Calculated density and volume per atom of crystals of space group C2/m that contain oxygen

The values in this table are calculated density and volume per atom for 6 crystals of space group C2/m that contain oxygen, obtained with PBE+D3(BJ) as implemented in the unnamed code. The column of mean atomic mass is derived from the formula alone and involves no calculation.

```
crystal	density (g/cm³)	volume per atom (Å³)	mean atomic mass (u)
Al2O3	3.575	9.47	20.39
SiO2	3.478	9.56	20.03
NiO2	4.902	10.24	30.23
SnO2	6.255	13.34	50.24
Ga2O3	5.782	10.77	37.49
TiO2	3.885	11.38	26.62
```

The density and the mean atomic mass put the crystals in identical order. The highest density in the table belongs to SnO2, at 6.255 g/cm³, and the lowest to SiO2, at 3.478 g/cm³.